Maximum zone-centre phonon frequency without LO shift and minimum direct gap across crystals that contain silver, calculated values

For 10 crystals that contain silver I calculated the maximum zone-centre phonon frequency without LO shift and minimum direct gap with r2SCAN in the unnamed plane-wave code. The results are in the table that follows.

```
crystal     structure  max. phonon at Γ, no LO shift (cm⁻¹)  minimum direct gap (eV)
ScAlAg2O4       P-3m1                                729.87                     2.80
SrAg2O2      I4_1/amd                                537.79                     1.79
AlCd2AgSe4      I-42m                                347.11                     1.30
In2AgAuS4         I-4                                318.84                     0.25
Cs2ScAgCl6      Fm-3m                                295.93                     3.67
LiTa2AgSe6         R3                                280.53                     1.01
BaZrAg2Te4       Cmm2                                237.59                     1.77
InAgAsCl         P3m1                                235.83                     0.74
AgBr         wurtzite                                138.84                     1.56
AgI          wurtzite                                115.58                     1.86
```

Cs2ScAgCl6 has the largest minimum direct gap in the table, at 3.67 eV, and In2AgAuS4 the smallest minimum direct gap, at 0.25 eV. There is no consistent pattern linking minimum direct gap to maximum zone-centre phonon frequency without LO shift among these entries. With values of 1.79 eV and 1.77 eV, SrAg2O2 and BaZrAg2Te4 are almost equal in minimum direct gap, yet their maximum zone-centre phonon frequency without LO shift differs clearly: 537.79 cm⁻¹ against 237.59 cm⁻¹.